Table of volume per atom and formation energy for crystals that contain titanium

The table lists the volume per atom and formation energy of 15 crystals that contain titanium, calculated with PBE+D3(BJ) in the unnamed code.

```
crystal              volume per atom (Å³)  formation energy (eV/atom)
Ti2TeSe2S (P3m1)                    21.62                     −0.9704
TiCl3 (R-3)                         22.54                     −1.7162
TiO2 (I4_1/amd)                     11.44                     −3.0626
Hf4TiSe8S2 (P3m1)                   23.02                     −1.3470
Ti3Te2O4 (P-3m1)                    15.21                     −1.9862
Ti3WMo2Se12 (P-62m)                 20.35                     −0.8052
Ti3Br2Cl4F6 (C2/m)                  23.61                     −2.4084
Zr3TiSe7S (P3m1)                    22.99                     −1.3159
HfTiV2Zn12 (I4/mmm)                 14.19                     −0.1251
Hf2TiWSe3S5 (Pm)                    20.56                     −1.1039
TiNb2SnS8 (P3m1)                    19.38                     −1.0306
Ti3ReSe3S5 (P3m1)                   19.07                     −0.9521
TiSeS (C2/m)                        19.39                     −1.2753
TiPtSe4 (P2/m)                      20.75                     −0.6583
Hf3TiSe8 (C2/m)                     23.38                     −1.2644
```

In this table, the volume per atom and the formation energy show no clear relation. The mean formation energy is −1.0769 eV/atom for the 9 crystals that contain selenium and −1.7215 eV/atom for all others.